### The minimum direct gaps of crystals that contain silver

For 11 crystals that contain silver, the minimum direct gaps given here were obtained from calculations with PBE+D3(BJ), performed in CP2K 2026.2. The structures used here were not relaxed with the same method. They had been relaxed with PBEsol first. Do not count the mean atomic mass among the results. You can work it out from the formula.

```
crystal                mean atomic mass (u)  minimum direct gap (eV)
K2GaAgF6 (Fm-3m)                       37.0                     2.13
Ag2CO3 (P2_1/m)                        46.0                     1.25
AlGaAg2O4 (C2/m)                       47.1                     1.22
Rb2Ag2SiGeO6 (C2)                      48.6                     1.62
K2TlAgF6 (Fm-3m)                       50.4                     0.18
Cs2Ag2SiGeO6 (C2)                      56.5                     1.71
LiAg3O2 (Ibam)                         60.4                     0.80
Ag2P2Te3S3 (Cm)                        75.7                     0.24
LiAgTe (half-Heusler)                  80.8                     0.78
KAgTe (P4/nmm)                         91.5                     0.68
LaZnAgAs2 (P3m1)                       92.4                     0.22
```

- A rough rule holds in this set. A larger minimum direct gap tends to come with a lower mean atomic mass. Treat it as a tendency only.
- The trend does not hold for every pair. Compare LiAgTe with K2TlAgF6. The minimum direct gap of LiAgTe is 0.78 eV, that of K2TlAgF6 is 0.18 eV. But the mean atomic mass of LiAgTe is higher, at 80.8 u against 50.4 u.
- Look at the 5 crystals that contain oxygen. On average their minimum direct gap is 1.32 eV. For all the others it is 0.70 eV.